**Survey of crystals of space group R3: minimum direct gap and transverse speed of sound**

For 12 crystals of space group R3, the minimum direct gap and transverse speed of sound were calculated with PBEsol, using VASP 6.6.1. The table collects the results.

| crystal | minimum direct gap (eV) | transverse speed of sound (km/s) |
|---|---|---|
| ZnSnBi2O6 | 3.2 | 1.906 |
| Mg2HfTiO6 | 3.8 | 3.801 |
| AlGa3O6 | 3.5 | 4.262 |
| ZrCdAu6Se6 | 0.6 | 0.958 |
| LaSc2AlO6 | 4.3 | 4.158 |
| Al3GaO6 | 4.9 | 5.416 |
| Y3AlO6 | 4.6 | 3.690 |
| MgHfZnSnO6 | 3.2 | 3.452 |
| LuYAl2O6 | 4.2 | 3.667 |
| Mg2HfSnO6 | 3.5 | 3.780 |
| Sc2AlGaS6 | 1.8 | 2.873 |
| Li2TaBiO6 | 1.8 | 3.301 |

Al3GaO6 has the highest transverse speed of sound in the table, 5.416 km/s, and ZrCdAu6Se6 has the lowest, at 0.958 km/s. There is a tendency for the minimum direct gap to be larger in crystals whose transverse speed of sound is higher.

The tendency does not hold for AlGa3O6 and Y3AlO6. The transverse speed of sound of AlGa3O6 is higher (4.262 km/s against 3.690 km/s), but its minimum direct gap is smaller (3.5 eV against 4.6 eV). The trend also fails for Mg2HfSnO6 relative to LuYAl2O6. Although its transverse speed of sound is higher (3.780 km/s versus 3.667 km/s), Mg2HfSnO6 has a minimum direct gap of 3.5 eV, which is smaller than the 4.2 eV of LuYAl2O6. A mean transverse speed of sound of 4.011 km/s holds for the 6 crystals that contain aluminium, against 2.866 km/s for the rest.

A calculated result does not mean that the crystal can be made. Some of these crystals are so far only on paper.